Mean nearest-neighbour distance, work function, surface energy and density of states near the Fermi level for a set of films with (11-20) faces that contain carbon

Each row gives one of 11 films with (11-20) faces that contain carbon. The columns hold the mean nearest-neighbour distance, work function, surface energy and density of states near the Fermi level, as calculated with r2SCAN in the unnamed code.

| crystal | crystal structure | film | mean nearest-neighbour distance (Å) | work function (eV) | surface energy (J/m²) | DOS within 0.2 eV of the Fermi level (states/eV per atom) |
|---|---|---|---|---|---|---|
| TaNbC(11-20) | P3m1 | 6.2 Å | 2.11 | 3.45 | 3.5 | 0.824 |
| ScIn3C3(11-20) | P-6m2 | 9.5 Å | 2.16 | 3.55 | 0.3 | 0.372 |
| WC(11-20) | wurtzite | 9.4 Å | 1.98 | 4.54 | 2.2 | 0.431 |
| TiV2C2(11-20) | R-3m | 8.8 Å | 1.98 | 3.49 | 3.5 | 0.565 |
| Zr3NbC2N2(11-20) | R-3m | 8.1 Å | 2.18 | 2.85 | 3.1 | 0.367 |
| Ta6C2N(11-20) | P312 | 10.8 Å | 2.11 | 3.65 | 3.7 | 0.505 |
| TiNb3C2N2(11-20) | P-6m2 | 6.1 Å | 2.05 | 4.02 | 2.9 | 0.417 |
| TiNbCN(11-20) | R3m | 7.7 Å | 2.06 | 3.42 | 3.1 | 0.391 |
| TiCrC2(11-20) | R-3m | 7.3 Å | 1.97 | 4.37 | 3.0 | 0.546 |
| ScGa3C3(11-20) | P-6m2 | 5.1 Å | 1.98 | 3.88 | 0.8 | 0.131 |
| ZrWC2(11-20) | P-6m2 | 7.7 Å | 2.12 | 3.81 | 3.4 | 0.529 |

Crystals with a higher surface energy mostly have a higher density of states near the Fermi level as well. The tendency has exceptions. Compare Zr3NbC2N2(11-20) with WC(11-20). The surface energy of Zr3NbC2N2(11-20) is higher, at 3.1 J/m² versus 2.2 J/m². Its density of states near the Fermi level, at 0.367 states/eV per atom versus 0.431 states/eV per atom, is lower all the same. Ta6C2N(11-20) has the highest surface energy in the table, at 3.7 J/m². ScIn3C3(11-20) has the lowest, at 0.3 J/m².